## Effective electron mass and minimum direct gap for a set of crystals of space group P3m1

This table holds calculated effective electron mass and minimum direct gap for 12 crystals of space group P3m1. The method is GLLB-SC, the program GPAW 26.7.0. The structures were relaxed beforehand with PBEsol. The mean atomic mass needs no calculation beyond the formula.

| crystal | mean atomic mass (u) | electron mass (mₑ) | minimum direct gap (eV) |
|---|---|---|---|
| Pb3TeSeS | 143 | 0.16 | 1.04 |
| HgPbSe2 | 141 | 0.17 | 1.22 |
| MgZn5Te3S3 | 69 | 0.18 | 1.11 |
| GaBSbP | 58 | 0.31 | 1.28 |
| Mg3HgSeS3 | 56 | 0.25 | 2.55 |
| Hf2Si3C5 | 50 | 0.85 | 2.35 |
| CsRbSnF6 | 50 | 0.98 | 9.51 |
| BaAlSiH | 48 | 0.37 | 2.03 |
| Mg3SbP | 45 | 0.33 | 1.98 |
| Y3Sc2GaN6 | 43 | 0.36 | 2.18 |
| CaZn2O3 | 36 | 0.33 | 3.14 |
| TiSi3C4 | 23 | 0.53 | 2.05 |

The largest minimum direct gap in the table belongs to CsRbSnF6, 9.51 eV, the smallest to Pb3TeSeS, 1.04 eV. As a rule, where the minimum direct gap is larger, the effective electron mass is larger too. Against this tendency, Mg3HgSeS3 has a larger minimum direct gap than BaAlSiH (2.55 eV against 2.03 eV) and yet a smaller effective electron mass (0.25 mₑ against 0.37 mₑ). Likewise, CaZn2O3 combines a larger minimum direct gap than TiSi3C4 (3.14 eV against 2.05 eV) with a smaller effective electron mass (0.33 mₑ against 0.53 mₑ).